Table of calculated maximum shift of a host atom, outward shift of the neighbours and defect formation energy for caesium vacancies

All values of maximum shift of a host atom, outward shift of the neighbours and defect formation energy in the table refer to 7 caesium vacancies and were computed with the unnamed plane-wave code at the PBE level.

```json
[
  {"crystal": "Cs2SnCl6", "crystal structure": "Fm-3m", "defect": "Cs vacancy, cell of 35 atoms", "max. shift of a host atom (Å)": 0.1, "mean outward shift of neighbours (Å)": 0.07, "defect formation energy (eV)": 5.57},
  {"crystal": "Cs4PBr", "crystal structure": "R-3m", "defect": "Cs vacancy (next to 1 Br, 6 Cs and 3 P), cell of 23 atoms", "max. shift of a host atom (Å)": 0.5, "mean outward shift of neighbours (Å)": -0.16, "defect formation energy (eV)": 0.88},
  {"crystal": "CsCu2Br3", "crystal structure": "Cmcm", "defect": "Cs vacancy, cell of 23 atoms", "max. shift of a host atom (Å)": 0.4, "mean outward shift of neighbours (Å)": 0.04, "defect formation energy (eV)": 3.14},
  {"crystal": "Cs2Rb2BrCl3", "crystal structure": "Pmm2", "defect": "Cs vacancy (site 2 of 2), +0.8% biaxial strain in the (100) plane, cell of 31 atoms", "max. shift of a host atom (Å)": 0.4, "mean outward shift of neighbours (Å)": -0.05, "defect formation energy (eV)": 4.19},
  {"crystal": "CsCaCl3", "crystal structure": "Cmmm", "defect": "Cs vacancy, −1.5% biaxial strain in the (110) plane, cell of 29 atoms", "max. shift of a host atom (Å)": 0.2, "mean outward shift of neighbours (Å)": 0.11, "defect formation energy (eV)": 5.37},
  {"crystal": "Cs2Tl2Cl3F3", "crystal structure": "R3m", "defect": "Cs vacancy (12-fold site), cell of 29 atoms", "max. shift of a host atom (Å)": 0.3, "mean outward shift of neighbours (Å)": 0.10, "defect formation energy (eV)": 4.96},
  {"crystal": "Cs2SnI6", "crystal structure": "Fm-3m", "defect": "Cs vacancy, cell of 35 atoms", "max. shift of a host atom (Å)": 0.1, "mean outward shift of neighbours (Å)": 0.06, "defect formation energy (eV)": 4.10}
]
```

The outward shift of the neighbours tends to decrease as the maximum shift of a host atom increases, so that crystals whose maximum shift of a host atom is larger mostly show a smaller outward shift of the neighbours. Not all pairs follow the trend. For the Cs vacancy in Cs2Tl2Cl3F3, the maximum shift of a host atom is larger than for the Cs vacancy in Cs2SnI6 (0.3 Å against 0.1 Å), while the outward shift of the neighbours of the Cs vacancy in Cs2Tl2Cl3F3 (0.10 Å) is larger than that of the Cs vacancy in Cs2SnI6 (0.06 Å). A mean maximum shift of a host atom of 0.4 Å is found for the 3 crystals that contain bromine, against 0.2 Å for the remaining crystals. The defects considered here are neutral, with energies given for atoms exchanged with the pure elements.